### Table of energy above the bulk, effective hole mass and layer spacing for sheets that contain hafnium

This table collects the calculated energy above the bulk, effective hole mass and layer spacing of 8 sheets that contain hafnium. All values come from r2SCAN+D3(BJ) calculations carried out in VASP.

```
crystal,form,energy above the bulk (J/m²),hole mass (mₑ),layer spacing (Å)
ZrHf2Se6,2 layers,0.35,0.199,6.2205
ZrHf4Se10,2 layers,0.37,0.200,6.2191
HfSeS,3 layers,0.34,0.207,6.1150
ZrHf3Se3S5,2 layers,0.35,0.227,6.0507
ZrHf2Se2S4,2 layers,0.34,0.243,6.0114
HfPtSe2S2,2 layers,0.40,0.355,5.9984
Hf3SeS5,2 layers,0.34,0.267,5.9775
ZrHfSn2S8,2 layers,0.32,0.429,5.9517
```

On the whole, a larger layer spacing goes with a smaller effective hole mass. One departure from the tendency involves HfPtSe2S2 and Hf3SeS5. Although HfPtSe2S2 has the larger layer spacing of the two, at 5.9984 Å against 5.9775 Å, its effective hole mass of 0.355 mₑ is larger than the 0.267 mₑ of Hf3SeS5. At 0.429 mₑ, the effective hole mass of ZrHfSn2S8 is the largest in the table. The effective hole mass of ZrHf2Se6, at 0.199 mₑ, is the smallest.